A table of minimum optical phonon frequency and Young's modulus for crystals of space group Cm

This table collects calculated values for 16 crystals of space group Cm. The properties shown are minimum optical phonon frequency and Young's modulus, and every value comes from PET-OMat-S calculations in UPET.

```
crystal      min. optical phonon at Γ (cm⁻¹)  Young's modulus (GPa)
Al3GaIn4N8                                76                  197.5
NbW4Si7Ge3                                97                  341.0
Mg3Cd4Te6Se                               30                   34.6
Ti3W3C5                                  108                  356.4
ZnCdCu2O4                                 55                   58.4
CoCu5Pt                                   89                  146.1
Be3Cd3SeS5                                40                   70.7
Si6Ge5Sn5                                 32                   84.4
Mg2ZnHgTe4                                26                   37.1
YAlIn2N4                                  89                  137.3
GaIn3Sb4                                  25                   46.5
Ta2WMo2                                  120                  214.7
Al5Cu4Ag                                  80                  127.5
NbPdW2Si5                                 75                  195.3
CoNiPt2                                   90                  211.4
Sc3AlGa2N6                               114                  145.2
```

As a rule, crystals with a higher minimum optical phonon frequency also have a higher Young's modulus, though the rule does not hold in every case. We can see an exception when we compare YAlIn2N4 with NbPdW2Si5. YAlIn2N4 has the higher minimum optical phonon frequency (89 cm⁻¹ against 75 cm⁻¹), and yet its Young's modulus of 137.3 GPa is lower than the 195.3 GPa of NbPdW2Si5. Of all the crystals in the table, Ti3W3C5 has the highest Young's modulus, at 356.4 GPa, and Mg3Cd4Te6Se has the lowest Young's modulus, at 34.6 GPa. The 4 crystals that contain tungsten have a mean Young's modulus of 276.9 GPa, while the rest have a mean of 108.1 GPa.